Crystals that contain sulfur compared by density of states near the Fermi level and formation energy

Using VASP 6.6.1 at the PBE+D3(BJ) level, the density of states near the Fermi level and formation energy were obtained for 12 crystals that contain sulfur. They are listed below. Unlike the other columns, the mean atomic mass comes directly from the formula.

```
crystal    structure  mean atomic mass (u)  DOS within 0.2 eV of the Fermi level (states/eV per atom)  formation energy (eV/atom)
NbReSe2S2      P-6m2                 83.53                                                        0.7                       −0.61
ReMoS4           R3m                 68.40                                                        0.6                       −0.68
LuS        NiAs type                103.52                                                        0.6                       −1.97
LiMo3S6        P-3m1                 48.72                                                        0.6                       −0.83
NbPt2S6         C2/m                 75.05                                                        0.6                       −0.57
FeS           P4/nmm                 43.95                                                        0.5                       −0.59
NbWSeS3         P3m1                 75.32                                                        0.5                       −0.95
In2SeS2        P-3m1                 74.55                                                        0.4                       −0.35
CdSnS3           R3m                 65.46                                                        0.2                       −0.43
Hf2Te2SeS         Cm                120.54                                                        0.2                       −1.15
ZrPt2SeS5       P3m1                 80.07                                                        0.1                       −0.84
HfTeS2        P2_1/m                 92.55                                                        0.1                       −1.17
```

In2SeS2 has the highest formation energy in the table (−0.35 eV/atom) and LuS the lowest (−1.97 eV/atom). Where the mean atomic mass is higher, the formation energy is mostly lower. The tendency does not hold for NbPt2S6 and LiMo3S6. Although NbPt2S6 has the higher mean atomic mass of the two (75.05 u, 48.72 u), its formation energy of −0.57 eV/atom is higher than the −0.83 eV/atom of LiMo3S6.

Calculations of this sort leave open whether all these crystals can be made. Some have so far existed only on paper.